### Results for crystals that contain indium: minimum direct gap and density

PBEsol calculations in Quantum ESPRESSO gave the minimum direct gap and density listed here for 8 crystals that contain indium.

```
crystal      structure  minimum direct gap (eV)  density (g/cm³)
Sc3InN4          Pm-3m                     0.65             5.51
Al2InBN4            Cm                     1.79             4.74
Al2In3As2P3       Imm2                     0.90             4.39
InAlSb2         Pmc2_1                     0.50             5.06
Al2GaIn4P7         R3m                     0.82             4.10
KInSe2           I-42d                     1.32             4.06
GaInBN3           Imm2                     1.05             6.31
YScInN3           Imm2                     1.46             6.34
```

Sorting by density gave no clear order in minimum direct gap. Of the crystals listed, YScInN3 had the highest density, 6.34 g/cm³, and KInSe2 the lowest density, 4.06 g/cm³.